**Comparing crystals of space group R3m by maximum zone-centre phonon frequency without LO shift and volume per atom**

Using VASP and r2SCAN, we calculated the maximum zone-centre phonon frequency without LO shift and volume per atom for 12 crystals of space group R3m, and the table shows the results.

```
crystal    max. phonon at Γ, no LO shift (cm⁻¹)  volume per atom (Å³)
KBrO3                                       792                  16.8
CsIO3                                       772                  20.5
MgScGaO4                                    685                  11.3
MgSnN2                                      679                  14.1
GaInN2                                      663                  13.5
Al4SbAs2P                                   432                  23.8
AlTlAsP                                     414                  25.1
Al2SbAs                                     364                  26.1
AlInSbAs                                    350                  28.9
MgCdTe2                                     250                  34.5
BiP                                         235                  26.1
SbAs                                        197                  26.5
```

There is a clear tendency here for a higher maximum zone-centre phonon frequency without LO shift to come with a smaller volume per atom. The trend does not hold for CsIO3 and GaInN2. With 772 cm⁻¹ against 663 cm⁻¹, CsIO3 is the one whose maximum zone-centre phonon frequency without LO shift is higher, but its volume per atom is larger (20.5 Å³ against 13.5 Å³). The 3 crystals that contain oxygen have a mean volume per atom of 16.2 Å³, compared with 24.3 Å³ for the rest. Of all the crystals here, MgCdTe2 has the largest volume per atom (34.5 Å³) and MgScGaO4 the smallest (11.3 Å³).